Calculated values of Debye temperature, density and Young's modulus for crystals that contain phosphorus

The table lists the Debye temperature, density and Young's modulus of 8 crystals that contain phosphorus, calculated with PBE in VASP 6.6.1.

| crystal | elastic Debye temperature (K) | density (g/cm³) | Young's modulus (GPa) |
|---|---|---|---|
| PtP2 (C2/c) | 383 | 8.31 | 186.65 |
| Y2AsPO8 (I-4m2) | 501 | 4.41 | 144.14 |
| AlP (wurtzite) | 535 | 2.31 | 115.32 |
| AlGa2AsP2 (P3m1) | 410 | 3.86 | 115.15 |
| Al4AsP3 (R3m) | 491 | 2.66 | 113.83 |
| Ga4As3P (P-43m) | 347 | 4.83 | 105.90 |
| Ga5Sb2As2P (Imm2) | 300 | 5.04 | 88.77 |
| Al3Ga3Sb3As2P (P31m) | 310 | 4.43 | 85.58 |

Of all entries, PtP2 gave the highest density (8.31 g/cm³) and AlP the lowest (2.31 g/cm³). Where the density was higher, the Debye temperature was usually lower. PtP2 and Al3Ga3Sb3As2P went against this tendency. PtP2 had the higher density (8.31 g/cm³ against 4.43 g/cm³), yet its Debye temperature (383 K) was higher than that of Al3Ga3Sb3As2P (310 K). The density hardly differed between Y2AsPO8 (4.41 g/cm³) and Al3Ga3Sb3As2P (4.43 g/cm³), while the Debye temperature did: 501 K against 310 K.